# Calculated density of states near the Fermi level, degree of spin polarisation near the Fermi level and maximum atomic spin moment for crystals of four elements

Using VASP 6.6.1 with vdW-DF-cx, we computed the density of states near the Fermi level, degree of spin polarisation near the Fermi level and maximum atomic spin moment of 6 crystals of four elements. The table summarizes the results. Geometries were relaxed with r2SCAN before the runs reported here. The mean atomic mass is not a calculated result but follows from the formula.

| crystal | structure | DOS within 0.2 eV of the Fermi level (states/eV per atom) | mean atomic mass (u) | degree of spin polarisation (%) | max. spin moment of an atom (μB) |
|---|---|---|---|---|---|
| HfTiCrN3 | Imm2 | 0.36 | 53.4 | 19.88 | 2.3 |
| HfCoCu2Se4 | I-42m | 0.35 | 85.0 | 96.19 | 2.1 |
| TiCoCu2Se4 | I-42m | 0.48 | 68.7 | 89.58 | 2.1 |
| CoCu2SnSe4 | I-42m | 0.45 | 77.6 | 51.37 | 2.0 |
| CoCu2PbSe4 | I-42m | 0.55 | 88.6 | 9.31 | 1.8 |
| Sr2HfRuO6 | C2/m | 0.29 | 55.1 | 93.91 | 1.4 |

- The highest degree of spin polarisation near the Fermi level in the table belongs to HfCoCu2Se4 (96.19 %), the lowest to CoCu2PbSe4 (9.31 %).
- Broadly, a higher density of states near the Fermi level goes with a lower degree of spin polarisation near the Fermi level in this set.
- Despite a density of states near the Fermi level of 0.48 states/eV per atom, higher than the 0.36 states/eV per atom of HfTiCrN3, TiCoCu2Se4 has a degree of spin polarisation near the Fermi level of 89.58 %, which is higher than the 19.88 % of HfTiCrN3.